### Formation energy and mean nearest-neighbour distance of crystals that contain iridium

Below are formation energy and mean nearest-neighbour distance for 9 crystals that contain iridium. These are calculated values, obtained with optB88-vdW in VASP 6.6.1. Mean atomic mass comes from the chemical formula, not from the calculations.

\begin{tabular}{lrrrr}
\hline
crystal & structure & mean atomic mass (u) & formation energy (eV/atom) & mean nearest-neighbour distance (Å) \\
\hline
LiAl2Ir & Heusler & 63 & -0.7810 & 2.6160 \\
TiIr3 & Cu3Au type & 156 & -0.7459 & 2.7452 \\
HfIr2 & cubic Laves & 188 & -0.6691 & 2.7679 \\
Ti2Co3Ir3 & R-3m & 106 & -0.5002 & 2.6348 \\
Ta3Ir & Pm-3n & 184 & -0.4752 & 2.6592 \\
GaIr & CsCl type & 131 & -0.3501 & 2.6492 \\
AlCuAgIr & P3m1 & 98 & -0.1418 & 2.5836 \\
Cu2Ir & CdI2 type & 106 & 0.0590 & 2.5792 \\
In2CuIr & P4/mmm & 121 & 0.0592 & 2.8349 \\
\hline
\end{tabular}

- The largest mean nearest-neighbour distance is found for In2CuIr, with 2.8349 Å. The smallest is found for Cu2Ir, with 2.5792 Å.
- Where the mean nearest-neighbour distance is larger, the mean atomic mass is mostly higher too.
- An exception: In2CuIr has a larger mean nearest-neighbour distance than Ta3Ir (2.8349 Å against 2.6592 Å), yet its mean atomic mass of 121 u is lower than the 184 u of Ta3Ir.
- Ta3Ir and GaIr are close in mean nearest-neighbour distance (2.6592 Å, 2.6492 Å) but not in mean atomic mass (184 u, 131 u).